# Mean nearest-neighbour distance and density in crystals that contain silicon

For 11 crystals that contain silicon, mean nearest-neighbour distance and density were calculated with PBEsol, using VASP. The table gives the results. No calculation went into the mean atomic mass. It is taken from the formula.

| crystal | structure | mean nearest-neighbour distance (Å) | mean atomic mass (u) | density (g/cm³) |
|---|---|---|---|---|
| Ru2ReSi | Heusler | 2.600 | 104.11 | 12.77 |
| Si2GeSnPbC3 | Cm | 2.058 | 61.34 | 6.48 |
| Si5C3 | P-43m | 1.986 | 22.06 | 2.93 |
| Mg2ZrSiO6 | Pmm2 | 1.849 | 26.39 | 3.69 |
| TaNi6SiGe | P-6 | 2.390 | 70.42 | 9.96 |
| La2Si2O7 | C2/m | 1.776 | 40.54 | 4.63 |
| CdAu2SiSe4 | I-4 | 2.426 | 106.29 | 7.12 |
| TiVSi2 | R-3m | 2.447 | 38.74 | 4.29 |
| SiC | Amm2 | 1.792 | 20.05 | 3.06 |
| HgSi4 | Fmmm | 2.447 | 62.59 | 5.54 |
| TaNbSi2 | R-3m | 2.550 | 82.51 | 8.26 |

Mean nearest-neighbour distance and mean atomic mass tend to rise together. A larger mean nearest-neighbour distance usually comes with a higher mean atomic mass. The tendency does not always hold. For Si5C3, the mean nearest-neighbour distance is larger than for La2Si2O7 (1.986 Å against 1.776 Å), and still its mean atomic mass is lower (22.06 u against 40.54 u). Likewise, TiVSi2 does not follow the rule when set against TaNi6SiGe. Its mean nearest-neighbour distance is larger (2.447 Å against 2.390 Å), but its mean atomic mass is lower (38.74 u against 70.42 u). The mean nearest-neighbour distance ranges from 1.776 Å for La2Si2O7 to 2.600 Å for Ru2ReSi.